The table lists the work function, band gap and surface energy of 14 films that contain indium, which we calculate with PBEsol in Quantum ESPRESSO.

```
crystal	crystal structure	film	work function (eV)	band gap (eV)	surface energy (J/m²)
Zr2InC(11-20)	P6_3/mmc	5.0 Å	3.61	0.000	2.14
InPb(010)	C2/m	13.7 Å	3.76	0.000	0.47
YScIn2N4(11-20)	R-3m	8.3 Å	3.80	0.000	2.08
Ti2InC(11-20)	P6_3/mmc	4.7 Å	3.84	0.000	2.39
In2Bi(11-20)	P-6m2	13.6 Å	3.92	0.000	0.41
InBi(100)	P4/nmm	9.8 Å	4.04	0.000	0.49
In5Sn(010)	C2/m	3.4 Å	4.08	0.000	0.52
In2Ag(101)	I4/mcm	10.8 Å	4.14	0.000	0.66
In2Ni(101)	I4/mcm	10.3 Å	4.30	0.000	0.88
GaIn4Te5(100)	C2/m	18.6 Å	4.35	0.000	0.41
InCo(110)	CsCl type	4.3 Å	4.39	0.000	1.29
InS(010)	Pnnm	5.3 Å	4.54	0.000	0.61
InP(001)	rock salt	13.7 Å	4.64	0.000	0.49
GaInN2(10-10)	R-3m	3.6 Å	5.35	0.000	1.72
```

We find no clear connection between the surface energy and the work function here.